Calculations with LDA, performed in CP2K, provide the density of states near the Fermi level, change in volume per atom and distance to the site's neighbours of 11 point defects in crystals that contain tellurium, which are shown in the table.

```
crystal	crystal structure	defect	DOS within 0.4 eV of the Fermi level (states/eV per atom)	change in volume (%)	mean distance to neighbours (Å)
ZrMo3Te8	Pm	P-doped, cell of 24 atoms	0.53	-0.3	2.451
TiMoTe2Se2	P3m1	As-doped, cell of 24 atoms	0.40	-0.3	2.466
TiMo3Te5Se3	P3m1	As-doped, cell of 36 atoms	0.35	-0.2	2.516
GaTe	P6_3/mmc	Zn-doped, cell of 32 atoms	0.10	-1.2	2.545
Ga3Te4	Fd-3m	8.33% Zn	0.29	-0.8	2.622
Ti2Sn2Te3S5	Pm	10% Cl	0.37	2.0	2.697
MoTe2	P2_1/m	12.5% Bi	0.40	-0.7	2.820
SbTe2	CdI2 type	Si-doped, cell of 27 atoms	0.59	-1.9	2.831
Sn2Te2SeS	P3m1	25% Bi	0.39	1.4	2.902
Mo4Te5Se3	Pm	25% In	0.48	4.0	2.927
In2PTe	R-3m	Cl-doped, cell of 28 atoms	0.26	2.1	2.987
```

The highest density of states near the Fermi level in the table belongs to Si-doped SbTe2 (0.59 states/eV per atom), while Zn-doped GaTe has the lowest (0.10 states/eV per atom). Sorting the crystals by change in volume per atom reveals no consistent pattern in their density of states near the Fermi level.